## Results for arsenic-doped crystals: change in volume per atom and substitution energy

This table gives the change in volume per atom and substitution energy of 10 arsenic-doped crystals. The values are results of calculations with r2SCAN in VASP 6.6.1.

```
crystal      crystal structure                      defect  change in volume (%)  substitution energy (eV)
Pd                         fcc  As-doped, cell of 27 atoms                  0.10                    -1.155
BaMg2Bi2                 P-3m1  As-doped, cell of 30 atoms                 -1.83                    -0.685
HgS                zinc blende  As-doped, cell of 54 atoms                  0.49                     1.540
Si3Ge5                    P3m1  As-doped, cell of 32 atoms                  0.38                     0.548
Si4Ge                      R3m  As-doped, cell of 30 atoms                 -0.33                     0.568
Si3Ge2Sn2C3               P3m1  As-doped, cell of 30 atoms                 -1.01                     1.637
Si7Ge                       Pm  As-doped, cell of 32 atoms                 -0.01                     0.519
Si                        Ia-3  As-doped, cell of 32 atoms                  0.09                     0.297
Zn5CdS6                   P3m1  As-doped, cell of 36 atoms                  0.63                     2.548
SrSi2                   P4_332  As-doped, cell of 24 atoms                  1.09                    -0.211
```

For these crystals, the change in volume per atom and the substitution energy appear to be unrelated. The defect energies are for neutral defects. Atoms are taken to be exchanged with the pure elements.